# Density, minimum optical phonon frequency and mean nearest-neighbour distance of crystals of space group P-42m

Below, 9 crystals of space group P-42m are listed together with their density, minimum optical phonon frequency and mean nearest-neighbour distance. All values were computed in VASP 6.6.1 with PBE.

\begin{tabular}{lrrr}
\hline
crystal & density (g/cm³) & min. optical phonon at Γ (cm⁻¹) & mean nearest-neighbour distance (Å) \\
\hline
Zr3HfS8 & 4.748 & 23.4 & 2.5425 \\
ScAlIn2N4 & 5.233 & 116.2 & 2.0182 \\
Si14GeSn & 2.833 & 84.4 & 2.3916 \\
ZrTiNb2O8 & 5.827 & 46.9 & 1.9806 \\
Zr2HfTiSe8 & 6.100 & -42.6 & 2.5969 \\
Zr2HfTiO8 & 6.732 & 105.2 & 2.0053 \\
CaZn6CdS8 & 3.760 & 62.2 & 2.4083 \\
ScAlGa2N4 & 4.554 & 178.9 & 1.9582 \\
Si6GeSn & 3.321 & 82.5 & 2.4216 \\
\hline
\end{tabular}

A higher minimum optical phonon frequency is, for most entries, accompanied by a smaller mean nearest-neighbour distance. Si14GeSn and ZrTiNb2O8 run counter to this tendency. With 84.4 cm⁻¹, Si14GeSn has a higher minimum optical phonon frequency than ZrTiNb2O8 with 46.9 cm⁻¹, but a larger mean nearest-neighbour distance: 2.3916 Å compared with 1.9806 Å. By the convention used in the table, an imaginary phonon frequency appears as a negative number. A structure with such a frequency is not stable in the form considered. These calculations say nothing about whether all of the crystals can be made, and some exist only on paper.